# Calculated density and Poisson's ratio of crystals of four elements

The following table contains density and Poisson's ratio for 10 crystals of four elements. The values were calculated with UPET 0.3.1 at the PET-OMAD-S level.

```
crystal     structure  density (g/cm³)  Poisson's ratio
HfTiMoN3         P3m1             9.84           0.3643
ZnHgTeSe         P3m1             6.93           0.3382
La6AlInN2       Fm-3m             6.35           0.2967
GaIn3SbAs3         Pm             5.58           0.2980
BeCd2Te2Se       P3m1             5.58           0.3685
SiGeSnN4           Cc             5.48           0.3240
Sc3AlGa2N6       C2/m             5.28           0.2790
AlB2SbAs2        P3m1             4.90           0.2487
Ga2In3AsP4        R3m             4.76           0.2896
Ga5InAs2P4         P1             4.69           0.2671
```

- The Poisson's ratio is mostly higher where the density is higher.
- An exception is formed by ZnHgTeSe and BeCd2Te2Se: the density of ZnHgTeSe (6.93 g/cm³) is higher than that of BeCd2Te2Se (5.58 g/cm³), yet its Poisson's ratio (0.3382) is lower than that of BeCd2Te2Se (0.3685).
- Of all entries, the Poisson's ratio is highest for BeCd2Te2Se (0.3685) and lowest for AlB2SbAs2 (0.2487).
- For the 4 crystals that contain arsenic, the Poisson's ratio averages 0.2758, whereas the remaining crystals average 0.3285.

It cannot be concluded from calculations of this kind that all of these crystals can be made. Some exist only on paper.